# Band gap and effective electron mass across crystals of four elements

Below are calculated values of the band gap and effective electron mass for 6 crystals of four elements. The method throughout was LDA, run in PySCF. Before these calculations, all structures were relaxed with PBEsol. The column of mean atomic mass comes from the chemical formula, not from the calculations.

| crystal | band gap (eV) | electron mass (mₑ) | mean atomic mass (u) |
|---|---|---|---|
| K2PdBrCl3 (Amm2) | 1.22 | 0.855 | 53 |
| La2LuYO6 (P3m1) | 3.42 | 1.298 | 64 |
| Cs2AgSbCl6 (Fm-3m) | 0.97 | 0.338 | 71 |
| Cs4SnTeS3 (Cc) | 1.47 | 0.422 | 97 |
| Cs4SnTeS3 (Imm2) | 1.63 | 0.520 | 97 |
| InTlAg2I4 (I422) | 0.69 | 0.363 | 130 |

On the whole, crystals with a larger band gap also have a larger effective electron mass. The tendency is not without exceptions. Cs2AgSbCl6 goes against this: its band gap is larger than that of InTlAg2I4 (0.97 eV against 0.69 eV), yet its effective electron mass is smaller (0.338 mₑ against 0.363 mₑ). Band gap runs from 0.69 eV for InTlAg2I4 up to 3.42 eV for La2LuYO6.